## Table of volume per atom and density of states near the Fermi level: crystals that contain lanthanum

Listed below are volume per atom and density of states near the Fermi level of 10 crystals that contain lanthanum. All values were calculated with PBE using CP2K 2026.2. Calculated with PBE, volumes usually exceed measured ones slightly, so densities are slightly underestimated.

| crystal | structure | volume per atom (Å³) | DOS within 0.2 eV of the Fermi level (states/eV per atom) |
|---|---|---|---|
| LaIr3Si2 | P6/mmm | 17.1 | 0.32 |
| LaPdBiSb | P4/nmm | 27.4 | 0.62 |
| La2AlPtGe2 | Imm2 | 23.9 | 0.63 |
| LaFe2SbO6 | R32 | 12.0 | 0.46 |
| LaPt2Si2 | I4/mmm | 18.6 | 0.59 |
| LaMoGe3 | P6_3/mmc | 20.4 | 0.39 |
| LaAlNi | P-62m | 20.5 | 0.73 |
| NaLaTi2S6 | P4/mmm | 21.4 | 0.22 |
| LaZrFe4Si4 | C2/m | 15.0 | 0.80 |
| LaPd2Si | R-3m | 20.6 | 0.56 |

No clear link between volume per atom and density of states near the Fermi level appears here.